Listed below are the calculated band gap and volume per atom of 9 crystals with the half-Heusler structure that contain antimony. All values come from r2SCAN+rVV10 calculations carried out in the unnamed code.

\begin{tabular}{lrr}
\hline
crystal & band gap (eV) & volume per atom (Å³) \\
\hline
TiCoSb & 1.2 & 16.563 \\
ZnNiSb & 0.0 & 16.748 \\
NbFeSb & 0.7 & 17.186 \\
MgNiSb & 0.0 & 18.116 \\
InNiSb & 0.0 & 19.757 \\
LuNiSb & 0.3 & 19.843 \\
NiSnSb & 0.0 & 20.636 \\
YNiSb & 0.4 & 20.899 \\
YPtSb & 0.5 & 23.523 \\
\hline
\end{tabular}

For TiCoSb and ZnNiSb, the volume per atom is nearly equal (16.563 Å³ and 16.748 Å³), while the band gap differs markedly (1.2 eV and 0.0 eV). In this set of crystals, the band gap does not follow the volume per atom in any recognizable way. Among the crystals listed, 6 contain nickel. Their mean band gap is 0.1 eV, compared with 0.8 eV for the rest.